# Crystals that contain cadmium: band gap, effective electron mass and mean nearest-neighbour distance

We calculated the band gap, effective electron mass and mean nearest-neighbour distance of 8 crystals that contain cadmium with PBEsol+D3(BJ), using SIESTA 5.4.2, and collected the results in the table below.

| crystal | structure | band gap (eV) | electron mass (mₑ) | mean nearest-neighbour distance (Å) |
|---|---|---|---|---|
| CdPbTe2 | P3m1 | 0.6 | 0.29 | 2.86 |
| CaCdS2O8 | Amm2 | 3.5 | 0.49 | 1.63 |
| ZnCdS2O8 | Amm2 | 3.2 | 0.41 | 1.61 |
| MgCdS2O8 | Amm2 | 3.9 | 0.44 | 1.61 |
| Zn6Cd2SeS7 | Cm | 1.7 | 0.16 | 2.34 |
| Cd4Te2SeS | Cm | 0.6 | 0.07 | 2.62 |
| SrCdS2O8 | Amm2 | 3.0 | 0.49 | 1.65 |
| Cd3Cl4F2 | I4/mmm | 2.5 | 0.31 | 2.33 |

On the whole, the band gap and the effective electron mass rise together, though not in every case. MgCdS2O8 and SrCdS2O8 go against this. MgCdS2O8 has the larger band gap (3.9 eV against 3.0 eV), yet its effective electron mass is smaller (0.44 mₑ against 0.49 mₑ). Averaged over the 4 crystals that contain oxygen, the effective electron mass is 0.46 mₑ. For the others it is 0.21 mₑ.

Whether every one of these crystals can actually be made is beyond what these calculations show. Some exist only on paper.